### Results for point defects in crystals that contain ruthenium: change in volume per atom and maximum atomic spin moment

Below are calculated change in volume per atom and maximum atomic spin moment for 17 point defects in crystals that contain ruthenium. The values come from PBE calculations run in VASP.

```json
[
  {"crystal": "CaLa2RuO6", "crystal structure": "R-3", "defect": "Ga-doped, cell of 40 atoms", "change in volume (%)": -0.05, "max. spin moment of an atom (μB)": 1.6},
  {"crystal": "RuAs2", "crystal structure": "Pnnm", "defect": "Mn-doped, cell of 24 atoms", "change in volume (%)": -0.75, "max. spin moment of an atom (μB)": 1.3},
  {"crystal": "Ti2RuRe", "crystal structure": "Heusler", "defect": "Cr-doped, cell of 32 atoms", "change in volume (%)": -0.03, "max. spin moment of an atom (μB)": 2.5},
  {"crystal": "Hf2NbRuO8", "crystal structure": "Cmm2", "defect": "In-doped, cell of 24 atoms", "change in volume (%)": 0.52, "max. spin moment of an atom (μB)": 1.2},
  {"crystal": "SrRuO3", "crystal structure": "Imma", "defect": "8.33% Cl", "change in volume (%)": 5.89, "max. spin moment of an atom (μB)": 1.3},
  {"crystal": "Sr2RuSnO6", "crystal structure": "I4/m", "defect": "16.7% N", "change in volume (%)": 0.55, "max. spin moment of an atom (μB)": 1.6},
  {"crystal": "AlNiCuRu", "crystal structure": "F-43m", "defect": "Ga-doped, cell of 32 atoms", "change in volume (%)": 0.70, "max. spin moment of an atom (μB)": 0.4},
  {"crystal": "Sr2HfRuO6", "crystal structure": "I4/m", "defect": "16.7% Cl", "change in volume (%)": 18.34, "max. spin moment of an atom (μB)": 0.7},
  {"crystal": "GdRu2Si2", "crystal structure": "I4/mmm", "defect": "10% Au", "change in volume (%)": 0.45, "max. spin moment of an atom (μB)": 6.8},
  {"crystal": "Ru", "crystal structure": "hcp", "defect": "Co-doped, cell of 36 atoms", "change in volume (%)": -0.58, "max. spin moment of an atom (μB)": 0.0},
  {"crystal": "Ba3ZrRu2O9", "crystal structure": "P6_3/mmc", "defect": "Sc-doped, cell of 30 atoms", "change in volume (%)": -1.44, "max. spin moment of an atom (μB)": 0.7},
  {"crystal": "LiCrRu2", "crystal structure": "Heusler", "defect": "Mn-doped, cell of 32 atoms", "change in volume (%)": -0.04, "max. spin moment of an atom (μB)": 3.0},
  {"crystal": "NiRuSi4", "crystal structure": "P4/mmm", "defect": "Mn-doped, cell of 24 atoms", "change in volume (%)": -1.32, "max. spin moment of an atom (μB)": 1.2},
  {"crystal": "Al6Co3AgRu2", "crystal structure": "P-3m1", "defect": "16.7% Cd", "change in volume (%)": 5.36, "max. spin moment of an atom (μB)": 0.7},
  {"crystal": "IrRu3O8", "crystal structure": "Pmmm", "defect": "Cr-doped, cell of 24 atoms", "change in volume (%)": -1.00, "max. spin moment of an atom (μB)": 0.0},
  {"crystal": "RuP2", "crystal structure": "Pnnm", "defect": "25% Co", "change in volume (%)": -2.42, "max. spin moment of an atom (μB)": 0.6},
  {"crystal": "Co3Rh2Ru", "crystal structure": "P3m1", "defect": "16.7% Ni", "change in volume (%)": 0.17, "max. spin moment of an atom (μB)": 1.8}
]
```

In this set, knowing the maximum atomic spin moment gives no useful indication of the change in volume per atom.